**Computed Grüneisen parameter, linear thermal expansion coefficient at 300 K, elastic constant C12 and Young's modulus across crystals of space group I4/mmm that contain germanium**

The table lists Grüneisen parameter, linear thermal expansion coefficient at 300 K, elastic constant C12 and Young's modulus for 7 crystals of space group I4/mmm that contain germanium, all calculated with PET-OMAD-S in UPET.

```
crystal   Grüneisen parameter at 300 K  linear thermal expansion at 300 K (×10⁻⁶/K)  C12 (GPa)  Young's modulus (GPa)
YRu2Ge2                          1.592                                            9         89                    148
MoGe2                            1.921                                           10        106                    303
CaRu2Ge2                         1.608                                           11         61                    133
CaCo2Ge2                         1.473                                           11         71                    157
CaNi2Ge2                         2.244                                           19         35                     99
SrCd2Ge2                         1.786                                           21         23                     47
SrAg2Ge2                         2.245                                           22         26                     85
```

The Young's modulus broadly follows the elastic constant C12: a higher elastic constant C12 usually comes with a higher Young's modulus. Compare YRu2Ge2 with CaCo2Ge2: YRu2Ge2 has the higher elastic constant C12 (89 GPa against 71 GPa) but the lower Young's modulus (148 GPa against 157 GPa). Of all entries, MoGe2 shows the highest elastic constant C12 (106 GPa) and SrCd2Ge2 the lowest (23 GPa).